Notes on crystals of space group P-3m1 that contain copper: elastic constant C11, elastic constant C13 and longitudinal speed of sound

Calculations with MACE-MPA-0 in MACE 0.3.16 give the elastic constant C11, elastic constant C13 and longitudinal speed of sound of 14 crystals of space group P-3m1 that contain copper. The table collects the results.

```
crystal     C11 (GPa)  C13 (GPa)  longitudinal speed of sound (km/s)
VCuS2             112         64                               4.655
GaCu2BiO4         112         81                               4.374
YGaCu2O4          142         86                               5.466
YInCu2O4          155         88                               5.426
GaIn2Cu3O6        167         84                               5.388
ScInCu2O4         176         86                               5.684
ScGaCu2O4         185         89                               6.120
ScAlCu2O4         196         88                               6.587
Al3NiCu2          232         85                               5.840
AlGaCu2O4         233         87                               6.562
Co2NiCu3          281         80                               5.224
NiCu3Ru2          320        115                               5.327
NiCu3Ir2          363        120                               4.788
CuIr              427        141                               4.732
```

Among these crystals, the longitudinal speed of sound of ScAlCu2O4 is highest, namely 6.587 km/s. That of GaCu2BiO4 is lowest, namely 4.374 km/s. In this table, the elastic constant C13 and the longitudinal speed of sound show no clear relation. We may divide the table into two groups. The 3 crystals that contain aluminium have a mean longitudinal speed of sound of 6.330 km/s. The others have one of 5.199 km/s. The results say nothing about whether every crystal here can be made. Several may exist only on paper.